The table below lists the density of states near the Fermi level and maximum shift of a host atom of 17 tantalum vacancies, all calculated with r2SCAN in the unnamed code.

| crystal | crystal structure | defect | DOS within 0.4 eV of the Fermi level (states/eV per atom) | max. shift of a host atom (Å) |
|---|---|---|---|---|
| TaSi2 | P6_222 | Ta vacancy, cell of 26 atoms | 0.274 | 0.170 |
| Ta3Nb2C5 | R-3m | Ta vacancy (site 2 of 2), cell of 39 atoms | 0.298 | 0.104 |
| Ba2NaTa3O9 | P-3m1 | Ta vacancy (site 1 of 2), cell of 29 atoms | 0.413 | 0.674 |
| TaCo4Ir | F-43m | Ta vacancy, cell of 23 atoms | 0.931 | 0.093 |
| TaSn2 | I4/mcm | Ta vacancy, cell of 23 atoms | 0.566 | 0.084 |
| Ta2WMoP4 | Amm2 | Ta vacancy (site 2 of 2), cell of 23 atoms | 0.346 | 0.091 |
| HfTaC2 | R-3m | Ta vacancy, cell of 27 atoms | 0.202 | 0.116 |
| TaVC2 | R-3m | Ta vacancy, cell of 27 atoms | 0.358 | 0.159 |
| TaNbW2 | P2/m | Ta vacancy, cell of 31 atoms | 0.684 | 0.120 |
| Ta2SiGe | Pmm2 | Ta vacancy (next to 4 Ge, 2 Si and 6 Ta), cell of 31 atoms | 0.467 | 0.193 |
| TaWSi4 | Cmmm | Ta vacancy, cell of 35 atoms | 0.267 | 0.124 |
| TaWO4 | P-42_1m | Ta vacancy, cell of 23 atoms | 0.338 | 0.396 |
| TaNbP2 | Cm | Ta vacancy (site 1 of 3), cell of 35 atoms | 0.352 | 0.073 |
| Ta2BP | R-3m | Ta vacancy, cell of 27 atoms | 0.349 | 0.114 |
| Ta2AsP | Imm2 | Ta vacancy (next to 4 As and 2 P), cell of 35 atoms | 0.333 | 0.072 |
| Sc5Ta5Ge6 | Pm | Ta vacancy (site 1 of 4), cell of 31 atoms | 0.565 | 0.162 |
| Ta3B4 | Immm | Ta vacancy (7-fold site), cell of 34 atoms | 0.192 | 0.079 |

Between the Ta vacancy in Ta3B4, at 0.192 states/eV per atom, and the Ta vacancy in TaCo4Ir, at 0.931 states/eV per atom, lie the densities of states near the Fermi level of all the other crystals. Knowing the density of states near the Fermi level of a crystal here tells us little about its maximum shift of a host atom.